# Results for crystals of three elements: effective hole mass, band gap and effective electron mass

The following table presents the effective hole mass, band gap and effective electron mass of 11 crystals of three elements, as calculated with r2SCAN+rVV10 using VASP 6.6.1. The calculations rest on crystal structures obtained beforehand by relaxation with rev-vdW-DF2. The mean atomic mass requires no calculation of the crystal, since it is fixed by the chemical formula.

```json
[
  {"crystal": "PbBi2Se4", "structure": "R-3m", "hole mass (mₑ)": 0.2, "mean atomic mass (u)": 134.4, "band gap (eV)": 0.58, "electron mass (mₑ)": 0.2},
  {"crystal": "Sn2AsBr", "structure": "Pmn2_1", "hole mass (mₑ)": 0.3, "mean atomic mass (u)": 98.1, "band gap (eV)": 0.45, "electron mass (mₑ)": 0.2},
  {"crystal": "Cu2ICl", "structure": "Amm2", "hole mass (mₑ)": 0.4, "mean atomic mass (u)": 72.4, "band gap (eV)": 0.37, "electron mass (mₑ)": 0.3},
  {"crystal": "CdPbTe2", "structure": "P-3m1", "hole mass (mₑ)": 0.5, "mean atomic mass (u)": 143.7, "band gap (eV)": 0.38, "electron mass (mₑ)": 0.1},
  {"crystal": "WMo3O8", "structure": "P-6m2", "hole mass (mₑ)": 0.6, "mean atomic mass (u)": 50.0, "band gap (eV)": 0.58, "electron mass (mₑ)": 0.6},
  {"crystal": "CrPCl", "structure": "P3m1", "hole mass (mₑ)": 0.9, "mean atomic mass (u)": 39.5, "band gap (eV)": 0.57, "electron mass (mₑ)": 0.9},
  {"crystal": "CrPS4", "structure": "C2/m", "hole mass (mₑ)": 1.1, "mean atomic mass (u)": 35.2, "band gap (eV)": 1.13, "electron mass (mₑ)": 0.9},
  {"crystal": "BaSn3O4", "structure": "Cm", "hole mass (mₑ)": 1.2, "mean atomic mass (u)": 69.7, "band gap (eV)": 0.96, "electron mass (mₑ)": 0.5},
  {"crystal": "WMoO6", "structure": "P2_1/m", "hole mass (mₑ)": 1.7, "mean atomic mass (u)": 47.0, "band gap (eV)": 1.42, "electron mass (mₑ)": 0.5},
  {"crystal": "WMoO6", "structure": "Pmc2_1", "hole mass (mₑ)": 1.7, "mean atomic mass (u)": 47.0, "band gap (eV)": 1.63, "electron mass (mₑ)": 0.8},
  {"crystal": "WMoO6", "structure": "Pmn2_1", "hole mass (mₑ)": 1.7, "mean atomic mass (u)": 47.0, "band gap (eV)": 1.50, "electron mass (mₑ)": 0.8}
]
```

A larger effective electron mass is, for the most part, accompanied by a lower mean atomic mass. One deviation concerns WMo3O8 and WMoO6 (P2_1/m). The effective electron mass is larger for WMo3O8, at 0.6 mₑ against 0.5 mₑ, but the mean atomic mass of WMo3O8, 50.0 u, is higher than that of WMoO6 (P2_1/m), 47.0 u.